Minimum direct gap and effective electron mass of crystals of space group R3: calculated values

Calculations with PBE in GPAW gave the minimum direct gap and effective electron mass of 10 crystals of space group R3, which the table reports. All calculations start from structures relaxed earlier with PBEsol. The mean atomic mass requires no calculation. It is fixed by the formula.

```
crystal    minimum direct gap (eV)  mean atomic mass (u)  electron mass (mₑ)
Li2ZrMoO6                     3.14                 29.70               2.796
HfZn2GeO6                     3.13                 47.79               0.311
Cd2GeSnO6                     0.91                 51.22               0.162
LuAlGa2O6                     3.35                 43.74               0.327
Li2ZnCdF6                     3.96                 30.57               0.536
ScAl2InO6                     3.59                 30.97               0.422
LuAl2GaO6                     4.09                 39.47               0.366
HfZn2SnO6                     2.76                 52.40               0.298
MgHf2ZnO6                     4.65                 54.27               0.426
TiCd2SnO6                     2.40                 48.74               0.337
```

Li2ZrMoO6 shows the largest effective electron mass in the table, 2.796 mₑ. The smallest effective electron mass, 0.162 mₑ, belongs to Cd2GeSnO6. In most cases, a larger minimum direct gap goes with a larger effective electron mass. LuAl2GaO6 and Li2ZrMoO6 depart from this tendency. The minimum direct gap of LuAl2GaO6 is larger (4.09 eV against 3.14 eV), but its effective electron mass is smaller (0.366 mₑ against 2.796 mₑ). A further exception concerns HfZn2GeO6 and TiCd2SnO6: HfZn2GeO6 has the larger minimum direct gap (3.13 eV against 2.40 eV), yet its effective electron mass is smaller (0.311 mₑ against 0.337 mₑ).